## Results for films that contain arsenic: electron affinity, band gap and ionisation energy

Here you find 10 films that contain arsenic, each with its electron affinity, band gap and ionisation energy. These numbers come from HSE06@PBE calculations run in GPAW 26.7.0. The structures used here come from an earlier relaxation with r2SCAN.

| crystal | crystal structure | film | electron affinity (eV) | band gap (eV) | ionisation energy (eV) |
|---|---|---|---|---|---|
| LaAsTe(010) | Pnma | 8.3 Å | 3.023 | 1.34 | 4.4 |
| CaBe2As2(11-20) | P-3m1 | 3.9 Å | 2.064 | 2.78 | 4.8 |
| Tl3AsSe2S(010) | Cm | 14.4 Å | 3.425 | 1.61 | 5.0 |
| Ga5As2P3(100) | C2 | 13.1 Å | 3.530 | 1.61 | 5.1 |
| GaAs(110) | zinc blende | 18.4 Å | 3.777 | 1.47 | 5.2 |
| AlGaInAs3(10-10) | P6_3mc | 7.1 Å | 3.618 | 1.65 | 5.3 |
| AlGa4As5(010) | Cm | 8.1 Å | 3.727 | 1.72 | 5.4 |
| Ga3InAs2P2(010) | Cm | 8.0 Å | 3.732 | 1.79 | 5.5 |
| In4AsP3(010) | Cm | 6.3 Å | 3.975 | 1.81 | 5.8 |
| BeSiAs2(110) | I-42d | 3.8 Å | 4.021 | 1.98 | 6.0 |

Crystals with a higher ionisation energy mostly have a larger electron affinity as well. This does not hold for AlGa4As5(010) and GaAs(110). The ionisation energy of AlGa4As5(010) is higher (5.4 eV against 5.2 eV), but its electron affinity of 3.727 eV is smaller than the 3.777 eV of GaAs(110). Of all crystals here, CaBe2As2(11-20) comes out with the smallest electron affinity, 2.064 eV. At the other end is BeSiAs2(110), with 4.021 eV.